# Comparing crystals that contain gold by density of states near the Fermi level, Fermi velocity and mean nearest-neighbour distance

Below you will find 12 crystals that contain gold. Their density of states near the Fermi level, Fermi velocity and mean nearest-neighbour distance were calculated with PBE, and Quantum ESPRESSO was the program used. The column with the mean atomic mass is worked out from the formula and is not an output of the calculations.

| crystal | structure | DOS within 0.2 eV of the Fermi level (states/eV per atom) | mean Fermi velocity (×10⁵ m/s) | mean nearest-neighbour distance (Å) | mean atomic mass (u) |
|---|---|---|---|---|---|
| MgAu | NiAs type | 0.3 | 10.21 | 2.77 | 110.6 |
| Zr2Au | I4/mmm | 0.5 | 4.19 | 3.00 | 126.5 |
| ZrCu2Au | Heusler | 0.6 | 4.58 | 2.73 | 103.8 |
| HfAu2 | I4/mmm | 0.5 | 3.06 | 2.92 | 190.8 |
| InAu | CsCl type | 0.4 | 11.38 | 3.03 | 155.9 |
| ZnAu | NiAs type | 0.3 | 10.53 | 2.70 | 131.2 |
| InCu2Au | P-3m1 | 0.3 | 9.19 | 2.70 | 109.7 |
| AgAu | R-3m | 0.3 | 12.90 | 2.91 | 152.4 |
| Ag2Au | CdI2 type | 0.3 | 12.78 | 2.92 | 137.6 |
| Li2AgAu | Heusler | 0.3 | 9.69 | 2.72 | 79.7 |
| MnAuSb | half-Heusler | 0.5 | 4.56 | 2.79 | 124.6 |
| InAuO | P4/mmm | 0.3 | 5.17 | 2.32 | 109.3 |

Next, compare density of states near the Fermi level and Fermi velocity. In this table, a higher density of states near the Fermi level usually goes along with a lower Fermi velocity. Not every pair follows it. Compare InAu and InCu2Au: the density of states near the Fermi level of InAu is 0.4 states/eV per atom, that of InCu2Au is 0.3 states/eV per atom, but for the Fermi velocity we find 11.38 ×10⁵ m/s for InAu and 9.19 ×10⁵ m/s for InCu2Au, so the Fermi velocity of InAu is higher. If we average separately, the 3 crystals that contain silver reach a mean Fermi velocity of 11.79 ×10⁵ m/s, and the rest reach 6.99 ×10⁵ m/s. Among these crystals, AgAu has the highest Fermi velocity (12.90 ×10⁵ m/s). The lowest value, 3.06 ×10⁵ m/s, is found for HfAu2.